### Films with (10-10) faces: mean nearest-neighbour distance, band gap and electron affinity

The table lists the mean nearest-neighbour distance, band gap and electron affinity of 11 films with (10-10) faces, calculated with PBEsol in VASP.

| crystal | crystal structure | film | mean nearest-neighbour distance (Å) | band gap (eV) | electron affinity (eV) |
|---|---|---|---|---|---|
| Sc2AlGa3N6(10-10) | P31m | 9.9 Å | 1.920 | 2.00 | 2.2 |
| BaZnO2(10-10) | P3_121 | 11.9 Å | 2.075 | 1.91 | 2.3 |
| AlN(10-10) | wurtzite | 5.4 Å | 1.795 | 2.58 | 3.2 |
| MgS(10-10) | wurtzite | 13.9 Å | 2.401 | 3.17 | 3.2 |
| ZnS(10-10) | wurtzite | 16.4 Å | 2.287 | 2.22 | 3.7 |
| AlSb(10-10) | wurtzite | 7.5 Å | 2.632 | 1.03 | 3.9 |
| Pb3Te2Se(10-10) | P-3m1 | 15.5 Å | 3.016 | 0.53 | 4.0 |
| AlP(10-10) | wurtzite | 6.7 Å | 2.305 | 1.74 | 4.0 |
| ZnSe(10-10) | P6_3mc | 6.9 Å | 2.358 | 1.56 | 4.1 |
| CdSe(10-10) | – | 15 Å, Se at the surface | 2.600 | 1.00 | 4.7 |
| Cd4Se3S(10-10) | – | 15 Å, S at the surface | 2.559 | 1.06 | 4.7 |

For the 4 crystals that contain selenium, the mean electron affinity comes to 4.4 eV. The remaining crystals have a mean of 3.2 eV. Crystals with a larger band gap mostly have a smaller electron affinity.

Compared with Pb3Te2Se(10-10), Cd4Se3S(10-10) has a larger band gap (1.06 eV against 0.53 eV) but a larger electron affinity (4.7 eV against 4.0 eV), which runs against the trend. Likewise, MgS(10-10) has a larger band gap than Sc2AlGa3N6(10-10) (3.17 eV and 2.00 eV), while its electron affinity is larger, with 3.2 eV compared with 2.2 eV.